Table of minimum direct gap, ionisation energy, electron affinity and surface energy: films that contain chlorine

For 9 films that contain chlorine, the minimum direct gap, ionisation energy, electron affinity and surface energy were calculated with PBEsol, using Quantum ESPRESSO. The values are collected below.

\begin{tabular}{lrrrrrr}
\hline
crystal & crystal structure & film & minimum direct gap (eV) & ionisation energy (eV) & electron affinity (eV) & surface energy (J/m²) \\
\hline
CuCl(10-10) & wurtzite & 6.4 Å & 1.345 & 5.08 & 3.738 & 0.079 \\
Cs2TiBr2Cl4(110) & Imm2 & 6.0 Å & 1.937 & 6.29 & 4.357 & 0.068 \\
AgCl(001) & rock salt & 5.4 Å & 2.146 & 5.73 & 4.458 & 0.183 \\
Cs2SnBrCl5(100) & I4mm & 11.1 Å & 2.372 & 7.00 & 4.623 & 0.095 \\
PbCl2(100) & Pnma & 7.5 Å & 2.838 & 5.69 & 2.914 & 0.438 \\
Na2HCl(11-20) & R-3m & 5.6 Å & 3.021 & 4.57 & 1.547 & 0.363 \\
PbClF(100) & P4/nmm & 6.1 Å & 3.477 & 6.23 & 2.961 & 0.380 \\
Rb2ICl(110) & P4/mmm & 11.7 Å & 3.696 & 5.20 & 1.613 & 0.137 \\
Cs2BrCl(11-20) & R-3m & 5.0 Å & 4.278 & 5.55 & 1.273 & 0.161 \\
\hline
\end{tabular}

In most cases a crystal whose minimum direct gap is larger than another's has an electron affinity that is smaller. Cs2SnBrCl5(100) and CuCl(10-10) go the other way. Although the minimum direct gap of Cs2SnBrCl5(100) is larger (2.372 eV versus 1.345 eV), its electron affinity of 4.623 eV is larger than the 3.738 eV found for CuCl(10-10). Of the crystals in the table, Cs2BrCl(11-20) has the largest minimum direct gap, 4.278 eV, and CuCl(10-10) the smallest, 1.345 eV.